**Films with (11-20) faces: computed electron affinity and band gap**

Using the unnamed code at the HSE06 level, we obtain the electron affinity and band gap of 11 films with (11-20) faces, listed in the table.

```
crystal            crystal structure    film  electron affinity (eV)  band gap (eV)
In4AsP3(11-20)                  P3m1   6.3 Å                    3.97          1.841
ZnInAsTe(11-20)                  R3m   6.4 Å                    4.08          1.411
ScInS2(11-20)               P6_3/mmc   7.3 Å                    2.76          2.070
CaCu2S2(11-20)                 P-3m1  11.5 Å                    2.37          2.260
In2S3(11-20)                    R-3c  13.1 Å                    5.48          1.394
Hf2CN4(11-20)                  P-3m1   7.0 Å                    2.56          3.107
MgZn2P2(11-20)                 P-3m1   5.9 Å                    4.00          1.313
ZnTe(11-20)                   P6_422   5.0 Å                    3.47          1.888
MgTe(11-20)                NiAs type  10.5 Å                    4.00          1.831
Mg2CdHgTe4(11-20)               P3m1   9.2 Å                    3.56          2.355
SrMg2As2(11-20)                P-3m1   4.4 Å                    2.67          2.023
```

The electron affinity and the band gap tend to run in opposite directions: where the electron affinity is larger, the band gap is usually smaller. A comparison of Mg2CdHgTe4(11-20) and SrMg2As2(11-20) runs against this tendency. Mg2CdHgTe4(11-20) has the larger electron affinity of the two (3.56 eV against 2.67 eV), while its band gap (2.355 eV) is larger than that of SrMg2As2(11-20) (2.023 eV). The largest value of the electron affinity belongs to In2S3(11-20) (5.48 eV) and the smallest to CaCu2S2(11-20) (2.37 eV). For the 4 crystals that contain indium, the mean electron affinity is 4.07 eV, compared with 3.23 eV for the rest.